The 14 crystals of space group Amm2 that contain phosphorus in the table are listed with their volume per atom, density and lattice parameter c. These were obtained from calculations with vdW-DF-cx in SIESTA 5.4.2. The mean atomic mass requires no calculation beyond the formula.

```
crystal     volume per atom (Å³)  density (g/cm³)    c (Å)  mean atomic mass (u)
HfPN3                      14.42            5.794   8.7156                  50.3
In4Sb3P                    33.12            5.361  12.8493                 106.9
GaIn3Sb3P                  31.73            5.302  12.6626                 101.3
Ga4Sb3P                    27.34            5.126  12.0506                  84.4
In4AsP3                    26.88            4.842  11.9733                  78.4
Ga2In2SbP3                 25.50            4.751  11.8407                  73.0
Ga2In2AsP3                 24.11            4.623  11.6107                  67.1
Ga3InAsP3                  22.83            4.471  11.3524                  61.5
Ga4AsP3                    21.51            4.311  11.1167                  55.8
Al2In2SbP3                 25.40            4.072  11.7600                  62.3
TiPN3                      12.94            3.101   8.4914                  24.2
Li4Si2PN3                  17.17            1.517  10.7095                  15.7
Li4SiPCN3                  16.94            1.381   9.1961                  14.1
Li4PC2N3                   15.19            1.364   8.8926                  12.5
```

In the table, In4Sb3P has the largest lattice parameter c, at 12.8493 Å, and TiPN3 has the smallest lattice parameter c, at 8.4914 Å. Every crystal holds the same rank in the lattice parameter c as in the volume per atom. Averaged over the 5 crystals that contain nitrogen, the lattice parameter c is 9.2010 Å. Averaged over the others, it is 11.9129 Å.